### Table of change in volume per atom, distance to the site's neighbours and substitution energy for nitrogen-doped crystals

The change in volume per atom, distance to the site's neighbours and substitution energy of 12 nitrogen-doped crystals were obtained from PET-OMat-S calculations run in UPET, and the results are tabulated here.

```
crystal      crystal structure                     defect  change in volume (%)  mean distance to neighbours (Å)  substitution energy (eV)
LaC2                    I4/mmm  N-doped, cell of 24 atoms                  -0.9                             1.28                     -1.52
Al2S3                       Cc  N-doped, cell of 30 atoms                  -1.5                             1.79                      2.30
AlP                zinc blende  N-doped, cell of 32 atoms                  -4.1                             2.00                     -0.32
TiNbS4                    Cmmm  N-doped, cell of 24 atoms                  -1.8                             2.01                      0.71
NbSiC2                     R3m  N-doped, cell of 28 atoms                  -0.6                             2.03                     -1.94
Al4C3                     R-3m  N-doped, cell of 28 atoms                  -1.0                             2.05                     -2.08
Ga3Sb2As                  P3m1  N-doped, cell of 24 atoms                  -4.7                             2.13                      1.77
Sc2C                 CdI2 type  N-doped, cell of 27 atoms                  -1.3                             2.26                     -2.53
Ta2NbC3                 I4/mmm  N-doped, cell of 30 atoms                  -0.1                             2.29                     -0.90
Al3In3Sb4P2               P3m1  N-doped, cell of 36 atoms                  -2.4                             2.29                      1.57
ZrHf2C3                   Immm  N-doped, cell of 30 atoms                  -0.4                             2.34                     -2.31
InAs                 rock salt  N-doped, cell of 32 atoms                  -1.5                             2.59                      1.35
```

Where the substitution energy was higher, the change in volume per atom was usually smaller. One counterexample was N-doped Ta2NbC3, whose substitution energy of -0.90 eV was higher than that of N-doped Sc2C, at -2.53 eV. Its change in volume per atom, -0.1 %, was nevertheless larger than the -1.3 % found for N-doped Sc2C. A mean substitution energy of -1.88 eV was found for the 6 crystals that contain carbon, compared with 1.23 eV for the remaining ones. The highest substitution energy in the table, 2.30 eV, was found for N-doped Al2S3. The lowest, -2.53 eV, was found for N-doped Sc2C.

Energies of the defects, all neutral, were given for atoms exchanged with the pure elements.